The band gaps reported here for 9 crystals that contain yttrium are calculated values. I obtained them with AM05, as implemented in Quantum ESPRESSO, and list them in the table. The structures used here had been relaxed with PBEsol in advance. The mean atomic mass is given for reference and comes from the chemical formula, not from any calculation.

| crystal | mean atomic mass (u) | band gap (eV) |
|---|---|---|
| YSe (Immm) | 83.94 | 0.0 |
| LuYO3 (I4/mcm) | 62.37 | 2.5 |
| YGaInN3 (Cm) | 52.58 | 1.7 |
| LaYTaNbO8 (C2) | 52.47 | 3.7 |
| Y2GaInN4 (P2/m) | 52.30 | 1.6 |
| YInCu2O4 (P-3m1) | 49.35 | 0.6 |
| YScInN3 (Cm) | 48.45 | 0.9 |
| LaYNb2O8 (C2) | 45.13 | 3.7 |
| YSc2InN4 (C2/m) | 43.71 | 0.9 |

Splitting the table, the 4 crystals that contain oxygen average 2.6 eV in band gap, while the others average 1.0 eV. Across this set, the mean atomic mass does not follow the band gap in any clear way.

I note that such calculations cannot tell whether each of these crystals can actually be made, and some exist only as hypothetical structures.